Results for films with (11-20) faces: minimum direct gap and mean nearest-neighbour distance

For 9 films with (11-20) faces, minimum direct gap and mean nearest-neighbour distance were calculated with PBEsol using VASP. The results are given below.

| crystal | crystal structure | film | minimum direct gap (eV) | mean nearest-neighbour distance (Å) |
|---|---|---|---|---|
| In2TeC(11-20) | R3m | 7.9 Å | 0.8 | 2.322 |
| YAlN2(11-20) | P3m1 | 3.5 Å | 1.8 | 1.890 |
| Ga2AsN(11-20) | R3m | 5.4 Å | 0.5 | 2.041 |
| InAlSb2(11-20) | R3m | 4.5 Å | 1.4 | 2.674 |
| ZnGeN2(11-20) | R3m | 6.4 Å | 0.8 | 1.838 |
| GaInSbN(11-20) | P3m1 | 7.7 Å | 0.4 | 2.133 |
| Cd2Si2SbP3(11-20) | – | 8 Å, Sb at the surface | 0.6 | 2.325 |
| LaMg2TaO6(11-20) | R-3 | 8.4 Å | 3.4 | 2.008 |
| YInTeSe(11-20) | R3m | 6.3 Å | 1.3 | 2.834 |

In this table, minimum direct gap and mean nearest-neighbour distance appear unrelated. Of all entries, LaMg2TaO6(11-20) shows the largest minimum direct gap (3.4 eV) and GaInSbN(11-20) the smallest (0.4 eV).